### Computed change in volume per atom, maximum gap near the Fermi level and distance to the site's neighbours for point defects in crystals that contain selenium

We calculated the change in volume per atom, maximum gap near the Fermi level and distance to the site's neighbours of 10 point defects in crystals that contain selenium with GFN1-xTB, running the calculations in tblite 0.8.0. The table gathers the results.

```
crystal   crystal structure                                                                defect  change in volume (%)  max. gap near the Fermi level (eV)  mean distance to neighbours (Å)
W3SeS5                   Cm                                            Ta-doped, cell of 27 atoms                  -1.3                               1.612                           2.4575
WMo2Se6                  Cm                                             S-doped, cell of 27 atoms                  -0.7                               1.212                           2.4338
W3MoSe7S               P3m1                                            Ta-doped, cell of 36 atoms                  -0.5                               0.952                           2.5371
MoSe2                   R3m  P-doped, −0.75% biaxial strain in the (0001) plane, cell of 36 atoms                  -1.6                               0.919                           2.5130
W2SeS3                 P3m1                                             P-doped, cell of 24 atoms                  -1.5                               0.890                           2.4562
WMoSe4                P-6m2                                             I-doped, cell of 24 atoms                   2.7                               0.790                           2.8779
WSeS                  P-6m2                                            Cl-doped, cell of 24 atoms                   1.7                               0.781                           2.6057
MoSeS                   R3m    As-doped, −3% biaxial strain in the (0001) plane, cell of 36 atoms                   0.4                               0.668                           2.6739
WSe2               P6_3/mmc                                            Bi-doped, cell of 24 atoms                   1.0                               0.430                           2.8478
ZrSe2                Pca2_1                                             S-doped, cell of 24 atoms                  -0.8                               0.411                           2.7235
```

- Of all the crystals listed, I-doped WMoSe4 has the largest distance to the site's neighbours and S-doped WMo2Se6 the smallest distance to the site's neighbours, with 2.8779 Å and 2.4338 Å.
- As a rough rule, crystals with a larger distance to the site's neighbours tend to have a smaller maximum gap near the Fermi level.
- Not every pair follows this rule. Ta-doped W3MoSe7S has a larger distance to the site's neighbours than P-doped W2SeS3 (2.5371 Å against 2.4562 Å), yet its maximum gap near the Fermi level is larger: 0.952 eV against 0.890 eV.
- For Ta-doped W3SeS5, the distance to the site's neighbours is 2.4575 Å and the maximum gap near the Fermi level is 1.612 eV. For P-doped W2SeS3, the distance to the site's neighbours is 2.4562 Å, close to that of Ta-doped W3SeS5, but the maximum gap near the Fermi level is 0.890 eV.